The table covers 12 point defects in crystals that contain aluminium. Their density of states near the Fermi level, substitution energy and change in volume per atom were obtained from calculations with r2SCAN in VASP 6.6.1.

```json
[
  {"crystal": "ZrHfAl4C5", "crystal structure": "R3m", "defect": "N-doped, cell of 33 atoms", "DOS within 0.4 eV of the Fermi level (states/eV per atom)": 0.1, "substitution energy (eV)": -3.4, "change in volume (%)": -0.9},
  {"crystal": "YAl2", "crystal structure": "cubic Laves", "defect": "Si-doped, cell of 24 atoms", "DOS within 0.4 eV of the Fermi level (states/eV per atom)": 0.4, "substitution energy (eV)": 0.0, "change in volume (%)": -1.1},
  {"crystal": "TiAl6Mo", "crystal structure": "P4/mmm", "defect": "Si-doped, cell of 32 atoms", "DOS within 0.4 eV of the Fermi level (states/eV per atom)": 0.3, "substitution energy (eV)": 0.1, "change in volume (%)": -0.6},
  {"crystal": "LuAl3", "crystal structure": "P6_3/mmc", "defect": "Zn-doped, cell of 24 atoms", "DOS within 0.4 eV of the Fermi level (states/eV per atom)": 0.3, "substitution energy (eV)": 0.1, "change in volume (%)": -0.3},
  {"crystal": "Nb2AlC", "crystal structure": "P6_3/mmc", "defect": "Ge-doped, cell of 32 atoms", "DOS within 0.4 eV of the Fermi level (states/eV per atom)": 0.4, "substitution energy (eV)": 0.2, "change in volume (%)": -0.2},
  {"crystal": "SrAl4", "crystal structure": "I4/mmm", "defect": "Y-doped, cell of 25 atoms", "DOS within 0.4 eV of the Fermi level (states/eV per atom)": 0.3, "substitution energy (eV)": 0.2, "change in volume (%)": -2.2},
  {"crystal": "Al3Cu2", "crystal structure": "I4/mmm", "defect": "Cd-doped, cell of 25 atoms", "DOS within 0.4 eV of the Fermi level (states/eV per atom)": 0.3, "substitution energy (eV)": 0.8, "change in volume (%)": 1.7},
  {"crystal": "AlCo", "crystal structure": "CsCl type", "defect": "Cu-doped, cell of 32 atoms", "DOS within 0.4 eV of the Fermi level (states/eV per atom)": 0.5, "substitution energy (eV)": 1.1, "change in volume (%)": 0.9},
  {"crystal": "Cr2AlC", "crystal structure": "P6_3/mmc", "defect": "Cd-doped, cell of 32 atoms", "DOS within 0.4 eV of the Fermi level (states/eV per atom)": 0.8, "substitution energy (eV)": 1.4, "change in volume (%)": 1.6},
  {"crystal": "TiNbAl6", "crystal structure": "P4/mmm", "defect": "Cd-doped, cell of 32 atoms", "DOS within 0.4 eV of the Fermi level (states/eV per atom)": 0.3, "substitution energy (eV)": 1.6, "change in volume (%)": 1.5},
  {"crystal": "Al4Ag3", "crystal structure": "I4/mmm", "defect": "B-doped, cell of 35 atoms", "DOS within 0.4 eV of the Fermi level (states/eV per atom)": 0.3, "substitution energy (eV)": 1.9, "change in volume (%)": 0.6},
  {"crystal": "AlMoB", "crystal structure": "Cmcm", "defect": "Cl-doped, cell of 30 atoms", "DOS within 0.4 eV of the Fermi level (states/eV per atom)": 0.2, "substitution energy (eV)": 6.6, "change in volume (%)": 5.2}
]
```

The substitution energy ranges from −3.4 eV for N-doped ZrHfAl4C5 to 6.6 eV for Cl-doped AlMoB. Where the change in volume per atom is larger, the substitution energy is usually higher too. The trend does not hold for Cd-doped Al3Cu2 compared with B-doped Al4Ag3. With a change in volume per atom of 1.7 % against 0.6 %, Cd-doped Al3Cu2 still has the lower substitution energy, 0.8 eV against 1.9 eV. Averaged over the 3 crystals that contain carbon, the substitution energy is −0.6 eV, against 1.4 eV for the rest.